9 single layers, electron affinity, ionisation energy and band gap. All values calculated with PBE+D3(BJ) in VASP. Geometry relaxation was done separately, with PBEsol.

| crystal | electron affinity (eV) | ionisation energy (eV) | band gap (eV) |
|---|---|---|---|
| As2Se3 | 4.341 | 5.096 | 0.75 |
| Sb2Se3 | 4.328 | 5.107 | 0.78 |
| In2Se3 | 4.081 | 5.372 | 1.29 |
| Bi2Se3 | 4.384 | 5.579 | 1.19 |
| BiAsN2F2 | 3.547 | 5.986 | 2.44 |
| SrIF | 2.090 | 6.713 | 4.62 |
| BaSrI2F2 | 2.301 | 6.761 | 4.46 |
| BaIF | 2.484 | 6.806 | 4.32 |
| MgCdCl4 | 3.474 | 7.935 | 4.46 |

The ionisation energy of MgCdCl4, 7.935 eV, is the highest in the table. That of As2Se3, 5.096 eV, is the lowest. Ionisation energy and band gap tend to rise together: where ionisation energy is higher, band gap is mostly larger. The tendency does not hold for BaIF and SrIF. Although the ionisation energy of BaIF (6.806 eV) is higher than that of SrIF (6.713 eV), its band gap (4.32 eV) is smaller than that of SrIF (4.62 eV).